**Calculated maximum atomic spin moment and gap between filled and empty levels for point defects in crystals that contain tantalum**

Maximum atomic spin moment and gap between filled and empty levels were calculated for 15 point defects in crystals that contain tantalum with r2SCAN in VASP 6.6.1 and are collected below.

| crystal | crystal structure | defect | max. spin moment of an atom (μB) | gap between filled and empty levels (eV) |
|---|---|---|---|---|
| TaFePb2O6 | Fm-3m | Fe-on-Ta antisite, cell of 40 atoms | 4.159 | 0.254 |
| Ta2VO6 | P4_2/mnm | Nb-doped, cell of 36 atoms | 2.430 | 0.198 |
| YTaO4 | P2/c | 25% Hf | 0.611 | 0.329 |
| Y2TaNbO8 | C2 | Y vacancy (site 2 of 2), cell of 23 atoms | 0.576 | 0.219 |
| Ta2NbVO10 | Pm | 5% N | 0.545 | 0.483 |
| K2TaNbO6 | Fm-3m | Nb vacancy, cell of 39 atoms | 0.529 | 0.000 |
| La2TaNbO8 | P2 | La vacancy (site 2 of 2), cell of 23 atoms | 0.526 | 1.043 |
| ScTaO4 | P2_1 | 6.25% N | 0.520 | 1.527 |
| LaYTa2O8 | C2 | Ta vacancy (site 1 of 2), cell of 23 atoms | 0.382 | 0.937 |
| Ta3NbN4O4 | Cm | Ta interstitial, cell of 37 atoms | 0.357 | 0.256 |
| Ta2O5 | Cmmm | 8.33% Pd | 0.288 | 0.000 |
| LuScTa2O8 | P2 | Ta vacancy (site 1 of 2), cell of 23 atoms | 0.218 | 0.380 |
| LaTa2AlO8 | C2 | Ta vacancy (6-fold site), cell of 35 atoms | 0.145 | 0.000 |
| Ba2LaTaO6 | Pmm2 | La-on-Ba antisite, cell of 30 atoms | 0.130 | 0.483 |
| TaCu3S4 | P-43m | Ta vacancy, cell of 31 atoms | 0.122 | 0.000 |

The Fe-on-Ta antisite in TaFePb2O6 has the largest maximum atomic spin moment in the table, 4.159 μB. The Ta vacancy in TaCu3S4 has the smallest, 0.122 μB. No clear relation between maximum atomic spin moment and gap between filled and empty levels in this table.